Values of densities of states near the Fermi level for 11 crystals of two elements. They were calculated in SIESTA with LDA. Geometries were not relaxed here. They were taken from a relaxation with r2SCAN. The mean atomic mass is not a calculated result. It follows from the formula.

| crystal | structure | DOS within 0.2 eV of the Fermi level (states/eV per atom) | mean atomic mass (u) |
|---|---|---|---|
| W2C | P-31m | 0.560 | 127 |
| W2P3 | P-6m2 | 0.244 | 92 |
| AlRu7 | P-6m2 | 0.789 | 92 |
| RuAs | Pnma | 0.746 | 88 |
| Al3Pd5 | Cmmm | 0.350 | 77 |
| Ge5C | I-4m2 | 0.087 | 63 |
| TiGe | Cmcm | 0.517 | 60 |
| Mo2P3 | P-6m2 | 0.218 | 57 |
| AlNi4 | I4/m | 1.359 | 52 |
| Ni2Si | P6_3/mmc | 0.558 | 48 |
| TiAl2 | Cmcm | 0.734 | 34 |

- The density of states near the Fermi level of AlNi4 is 1.359 states/eV per atom, the highest here. The density of states near the Fermi level of Ge5C is 0.087 states/eV per atom, the lowest here.
- No clear trend connects mean atomic mass with density of states near the Fermi level for these crystals.
- The mean density of states near the Fermi level is 0.808 states/eV per atom over the 4 crystals that contain aluminium. Over the others it is 0.419 states/eV per atom.